**Computed mean nearest-neighbour distance, maximum atomic spin moment and degree of spin polarisation near the Fermi level for crystals that contain copper**

For 14 crystals that contain copper, the mean nearest-neighbour distance, maximum atomic spin moment and degree of spin polarisation near the Fermi level were computed with PBEsol in VASP, and the results appear in the table. The column of mean atomic masses derived from the formulas, not from the calculations.

```
crystal                mean atomic mass (u)  mean nearest-neighbour distance (Å)  max. spin moment of an atom (μB)  degree of spin polarisation (%)
CoCuPt (P3m1)                         105.9                                2.525                               1.7                            62.69
TiCuPt (half-Heusler)                 102.2                                2.492                               0.5                            14.27
TaCo2Cu (P3m1)                         90.6                                2.490                               1.6                            47.65
CoCuAg2 (P2/m)                         84.6                                2.664                               1.6                            66.44
LaCoCuGe2 (I-4m2)                      81.3                                2.554                               0.8                            36.99
CoCu3 (Pmm2)                           62.4                                2.447                               1.4                            55.10
Ni2Cu3 (C2/m)                          61.6                                2.455                               0.1                            12.19
Co3Cu2 (C2/m)                          60.8                                2.432                               1.6                            68.72
TiNi2Cu (R3m)                          57.2                                2.496                               0.3                            25.89
Cr2Cu2AsP (P4mm)                       56.2                                2.373                               2.5                             0.61
HfVCu2O4 (P4/mmm)                      52.6                                2.141                               2.1                            35.74
CdCuSn2O6 (R3)                         50.9                                2.074                               0.6                            99.76
Al3CoNiCu (P4mm)                       43.7                                2.474                               0.4                            16.12
KMnCuN2 (P-4m2)                        37.1                                2.130                               2.7                            45.95
```

The largest mean nearest-neighbour distance belonged to CoCuAg2 (2.664 Å), the smallest to CdCuSn2O6 (2.074 Å). Where the mean atomic mass was higher, the mean nearest-neighbour distance was usually larger too. One exception was TiCuPt compared with LaCoCuGe2. Its mean atomic mass was higher, at 102.2 u versus 81.3 u, but its mean nearest-neighbour distance, at 2.492 Å, was smaller than the 2.554 Å of LaCoCuGe2.